Results for bismuth-doped crystals: substitution energy, distance to the site's neighbours and change in volume per atom

The table below holds the substitution energy, distance to the site's neighbours and change in volume per atom of 8 bismuth-doped crystals. All values were calculated with LDA in CP2K 2026.2.

\begin{tabular}{lrrrrr}
\hline
crystal & crystal structure & defect & substitution energy (eV) & mean distance to neighbours (Å) & change in volume (\%) \\
\hline
MgO2 & Pa-3 & Bi-doped, cell of 48 atoms & 5.3 & 2.3297 & 4.0 \\
Y2CdS4 & spinel & Bi-doped, cell of 28 atoms & 1.8 & 2.6640 & 2.0 \\
Si2Ge2SnC & P3m1 & Bi-doped, cell of 24 atoms & 1.8 & 2.6294 & 2.9 \\
TiSn3Se8 & P-3m1 & Bi-doped, cell of 36 atoms & 0.9 & 2.8185 & 0.7 \\
Ge4Sb2Te7 & R-3m & Bi-doped, cell of 52 atoms & 0.8 & 2.9175 & -0.6 \\
SiGe2Pb & R3m & Bi-doped, cell of 28 atoms & 0.4 & 2.6855 & 1.0 \\
Se & P3\_121 & Bi-doped, −2.25\% biaxial strain in the (0001) plane, cell of 27 atoms & 0.0 & 2.7324 & 0.3 \\
GeSb2Te4 & R-3m & Bi-doped, cell of 28 atoms & 0.0 & 3.1212 & 0.7 \\
\hline
\end{tabular}

As a tendency, crystals whose substitution energy is higher have a smaller distance to the site's neighbours. The tendency does not hold for Bi-doped TiSn3Se8 and Bi-doped SiGe2Pb: the substitution energy of Bi-doped TiSn3Se8 is higher (0.9 eV against 0.4 eV), but its distance to the site's neighbours, 2.8185 Å, is larger than that of Bi-doped SiGe2Pb, 2.6855 Å. All defects are taken as neutral, with energies for atoms exchanged with the pure elements.